**Crystals of space group Cm: volume per atom and density**

The following table contains volume per atom and density for 6 crystals of space group Cm. The values were calculated with CP2K at the LDA level.

| crystal | volume per atom (Å³) | density (g/cm³) |
|---|---|---|
| MgZnO2 | 11.637 | 4.3 |
| MgCdTe2 | 33.318 | 4.9 |
| Ga3In5Te3Se5 | 28.744 | 5.6 |
| MgCdSe2 | 26.720 | 4.6 |
| MgCdS2 | 23.386 | 3.6 |
| GaB5P2N4 | 12.263 | 2.7 |

The density ranges from 2.7 g/cm³ for GaB5P2N4 to 5.6 g/cm³ for Ga3In5Te3Se5. Crystals with a larger volume per atom tend to have a higher density as well.

An exception is formed by MgCdTe2 and Ga3In5Te3Se5: the volume per atom of MgCdTe2 (33.318 Å³) is larger than that of Ga3In5Te3Se5 (28.744 Å³), yet its density (4.9 g/cm³) is lower than that of Ga3In5Te3Se5 (5.6 g/cm³). To obtain the density in g/cm³, the mean atomic mass is taken in u, divided by the volume per atom in Å³, and multiplied by 1.6605.